The following table contains calculated band gaps for 13 crystals that contain selenium. The calculations used SCAN as implemented in VASP. Structural relaxation preceded these calculations and was performed with PBE. The mean atomic mass given in the table derives from the formula alone.

| crystal | mean atomic mass (u) | band gap (eV) |
|---|---|---|
| HgPb2Se3 (P-3m1) | 141.98 | 0.000 |
| BaZrAl2Se6 (I-42m) | 75.63 | 0.000 |
| FeSe (NiAs type) | 67.41 | 0.000 |
| SnBiSbSe4 (I-4m2) | 109.33 | 0.000 |
| Fe2TeSe (P-3m1) | 79.57 | 0.000 |
| FeCo2Se4 (C2/m) | 69.94 | 0.000 |
| Zn2Cd3TeSe4 (Cm) | 91.15 | 0.934 |
| Cd2SeS (Pmc2_1) | 83.96 | 1.016 |
| HgSe (P3_221) | 139.78 | 1.148 |
| KSbSe2 (P2/c) | 79.70 | 1.283 |
| Cs4SnPbSe6 (Cm) | 110.95 | 1.292 |
| In2SeS (Pmn2_1) | 85.17 | 1.464 |
| GaPSe4 (I-4) | 69.43 | 1.833 |

The band gap of KSbSe2 (1.283 eV) is close to that of Cs4SnPbSe6 (1.292 eV). Their mean atomic mass, however, differs clearly, at 79.70 u and 110.95 u. In this table the band gap and the mean atomic mass show no clear relation. The 3 crystals in the table that contain iron differ in mean band gap from the others: 0.000 eV compared with 0.897 eV.